The volume per atom and minimum direct gap of 8 crystals of three elements were calculated with GPAW at the r2SCAN level and are collected in the table.

```
crystal,volume per atom (Å³),minimum direct gap (eV)
AlIn5N6 (P31m),14.560,0.612
NaBrO3 (R3m),15.920,3.784
K2HgO2 (I4/mmm),21.212,2.669
AlAgS2 (I-42d),21.302,2.486
In5AsP4 (Cm),26.172,0.812
Pb4Se3S (Pm-3m),28.766,0.460
Ba2BrN (R-3m),29.680,1.322
KNaSe (P4/nmm),31.424,2.669
```

We see no obvious link between volume per atom and minimum direct gap in this set. Of these crystals, KNaSe has the largest volume per atom, at 31.424 Å³, whilst AlIn5N6 has the smallest volume per atom, at 14.560 Å³.